We report the densities of states near the Fermi level of 16 crystals of space group P-3m1, calculated at the r2SCAN level with GPAW 26.7.0. The mean atomic mass is not a calculated result but follows from the formula.

| crystal | mean atomic mass (u) | DOS within 0.2 eV of the Fermi level (states/eV per atom) |
|---|---|---|
| Al3Co | 35 | 0.439 |
| AlMoN2 | 38 | 0.277 |
| YAl2Si2 | 40 | 0.307 |
| ZnCu2O3 | 40 | 0.699 |
| Zr3CN2 | 52 | 0.288 |
| NbMoN2 | 54 | 0.390 |
| Cd2NF | 64 | 0.180 |
| Al6CuPt2 | 68 | 0.327 |
| HfRu2N3 | 70 | 0.616 |
| Cd3SeO2 | 75 | 0.114 |
| Ta2Nb4C3 | 86 | 0.250 |
| ZnCd2TeSe2 | 96 | 0.179 |
| RuMo | 99 | 0.991 |
| ZnGa2Pt | 100 | 0.413 |
| PtRu4 | 120 | 0.932 |
| ZnHg2TeSe2 | 125 | 0.390 |

The highest density of states near the Fermi level in the table belongs to RuMo (0.991 states/eV per atom), the lowest to Cd3SeO2 (0.114 states/eV per atom). In this set, density of states near the Fermi level and mean atomic mass appear unrelated. Among the 3 crystals that contain ruthenium, the mean density of states near the Fermi level is 0.846 states/eV per atom. For all others it is 0.327 states/eV per atom.